This section reports change in volume per atom and distance to the site's neighbours of 9 point defects in crystals that contain titanium, computed with PET-OMAD-S+D3(BJ) in UPET.

```
crystal      crystal structure                                                                defect  change in volume (%)  mean distance to neighbours (Å)
SrTiO3        cubic perovskite                                            Ni-doped, cell of 40 atoms                  -1.3                             1.90
TiSnS4                   P-3m1  As-doped, −1.2% biaxial strain in the (0001) plane, cell of 24 atoms                  -1.0                             2.57
Ti4GeC3                  P-43m                                             P-doped, cell of 32 atoms                  -0.7                             2.32
HfTiO4                    C2/m                                            Zr-doped, cell of 36 atoms                   0.2                             2.06
Ba2ZrTiO6                Fm-3m                                            Ta-doped, cell of 40 atoms                   1.1                             1.98
TiO2                  P4_2/mnm   In-doped, +1.2% biaxial strain in the (001) plane, cell of 24 atoms                   2.0                             2.12
Ba2TiSnO6                 Amm2                                            Bi-doped, cell of 40 atoms                   3.6                             2.17
TiSi2GeN4O2                 P1                                                              16.7% Cl                   3.7                             2.25
TiSiC2                  P6_3mc                                                                25% Sb                   5.2                             2.09
```

The largest change in volume per atom in the table belongs to TiSiC2 with 25% Sb (5.2 %), the smallest to Ni-doped SrTiO3 (-1.3 %). No clear relation between the change in volume per atom and the distance to the site's neighbours is apparent in this table.